### Computed mean nearest-neighbour distance, bulk modulus and minimum optical phonon frequency of crystals that contain strontium

Below you find the mean nearest-neighbour distance, bulk modulus and minimum optical phonon frequency for 7 crystals that contain strontium. The numbers are calculated values. We used PBEsol in GPAW.

| crystal | structure | mean nearest-neighbour distance (Å) | bulk modulus (GPa) | min. optical phonon at Γ (cm⁻¹) |
|---|---|---|---|---|
| SrLi2 | cubic Laves | 3.41 | 13 | 99.39 |
| Sr2AsBr | R-3m | 3.11 | 30 | 66.15 |
| SrLi2Ga2 | I4/mmm | 2.70 | 32 | 72.39 |
| SrSi2 | P4_132 | 2.67 | 63 | 61.98 |
| SrScGeH | P-6m2 | 2.43 | 55 | 100.47 |
| SrZrO3 | cubic perovskite | 2.23 | 165 | -77.78 |
| Sr2InPO6 | Fm-3m | 1.97 | 176 | -104.40 |

In most cases a larger mean nearest-neighbour distance goes with a lower bulk modulus. Compare SrSi2 with SrScGeH. The mean nearest-neighbour distance is 2.67 Å for SrSi2 and 2.43 Å for SrScGeH. By the tendency, you would expect the opposite of what we find: the bulk modulus of SrSi2 is higher, 63 GPa against 55 GPa. The mean nearest-neighbour distance spans a range from 1.97 Å for Sr2InPO6 to 3.41 Å for SrLi2. How should we read a negative phonon frequency? By convention it marks an imaginary frequency. So a negative entry in this table means the structure is unstable in its present form.